This covers 16 crystals of four elements. For each one the table gives Young's modulus, bulk modulus and Debye temperature, calculated with PBEsol in GPAW.

| crystal | structure | Young's modulus (GPa) | bulk modulus (GPa) | elastic Debye temperature (K) |
|---|---|---|---|---|
| RbMg4As2P | P4/mmm | 43 | 29.05 | 269.5 |
| Mg3CdTe3Se | Pmm2 | 34 | 40.06 | 183.1 |
| K2NaRhF6 | Fm-3m | 58 | 46.37 | 339.4 |
| GaAuHg2Te4 | I-4 | 44 | 48.25 | 154.8 |
| Cd4Te2SeS | P-42m | 41 | 48.84 | 176.1 |
| Zn2HgTe2Se | I-4m2 | 54 | 51.50 | 193.7 |
| CdPbTeSe | R3m | 58 | 56.03 | 183.3 |
| CdSiSbAs | I2_12_12_1 | 70 | 56.56 | 253.2 |
| In2CdSiAs4 | I-42m | 76 | 61.83 | 262.7 |
| ZnSiSbAs | I2_12_12_1 | 92 | 63.47 | 310.5 |
| Ga4Si2SeS | I-4 | 88 | 65.98 | 339.6 |
| LuY3Pt4Sb4 | P-43m | 139 | 111.90 | 267.2 |
| BaSrZr2O6 | P4/mmm | 238 | 160.49 | 549.9 |
| ZnCdSn2O6 | R3 | 197 | 176.72 | 472.1 |
| LaYB4C4 | P4/m | 299 | 178.61 | 742.7 |
| NbWSi3Ge | P4mm | 379 | 198.89 | 590.2 |

The highest Young's modulus in the table belongs to NbWSi3Ge (379 GPa). The lowest belongs to Mg3CdTe3Se (34 GPa). Crystals with a higher Young's modulus mostly have a higher bulk modulus as well. It's a tendency, not a rule. The trend breaks for K2NaRhF6 and Cd4Te2SeS. Their Young's moduli are 58 GPa and 41 GPa, their bulk moduli 46.37 GPa and 48.84 GPa. So K2NaRhF6 has the higher Young's modulus but a lower bulk modulus. The 5 crystals that contain tellurium have a mean Young's modulus of 46 GPa. The others average 153 GPa. These calculations do not show whether all of these crystals can be made. Some exist only on paper.